# Table of calculated formation energy and volume per atom for crystals that contain titanium

Calculations with SevenNet-l3i5 in SevenNet were carried out for 10 crystals that contain titanium. The table gives the resulting formation energy and volume per atom.

| crystal | structure | formation energy (eV/atom) | volume per atom (Å³) |
|---|---|---|---|
| TiAl2GaO6 | R3 | -2.613 | 9.6 |
| TiNbCN | R3m | -1.061 | 10.7 |
| Sr2TiSnO6 | P4/mmm | -2.657 | 13.1 |
| TiIrSi4 | Amm2 | -0.438 | 14.1 |
| Ti6TaNbSi8 | Pmm2 | -0.475 | 15.1 |
| NaTi2BiO6 | C2/m | -2.413 | 15.7 |
| HfTi2GeO8 | Pm | -2.744 | 17.6 |
| Ti2In3Au3 | Amm2 | -0.190 | 19.3 |
| ZrTi3Se8 | P-4m2 | -0.999 | 23.8 |
| HfTi3O8 | P3m1 | -3.086 | 26.0 |

Of the crystals in the table, Ti2In3Au3 has the highest formation energy at -0.190 eV/atom, and HfTi3O8 the lowest at -3.086 eV/atom. No clear relation between the formation energy and the volume per atom can be seen in this table. Dividing the table into the 5 crystals that contain oxygen and the remainder gives mean formation energies of -2.703 eV/atom and -0.633 eV/atom, respectively.